Table of maximum atomic spin moments for crystals of three elements

CP2K calculations at the LDA level provide the maximum atomic spin moments listed here for 9 crystals of three elements. All calculations start from structures relaxed with PBE. Unlike the other columns, the mean atomic mass comes directly from the formula.

```
crystal  structure  max. spin moment of an atom (μB)  mean atomic mass (u)
MnGeO3         R3c                               4.7                    35
MnFe2O4     spinel                               3.9                    33
MgCr2O4     spinel                               3.1                    27
CrInO3         R3c                               3.0                    43
NiSb2O4   P4_2/mbc                               1.5                    52
Fe2NiB3       Cmcm                               0.8                    34
CrFeAs4       P2/m                               0.0                    68
VGaGe2        P3m1                               0.0                    66
NiCuO2      P4/mmm                               0.0                    39
```

Maximum atomic spin moment averages 2.7 μB among the 6 crystals that contain oxygen and 0.3 μB among the others. The table shows a tendency for a higher mean atomic mass to go along with a smaller maximum atomic spin moment. Compared with MgCr2O4, MnGeO3 has the higher mean atomic mass (35 u against 27 u), yet its maximum atomic spin moment, at 4.7 μB against 3.1 μB, is larger. CrInO3 and Fe2NiB3 also run against the trend. With 43 u against 34 u, CrInO3 has the higher mean atomic mass, but its maximum atomic spin moment of 3.0 μB is larger than the 0.8 μB found for Fe2NiB3.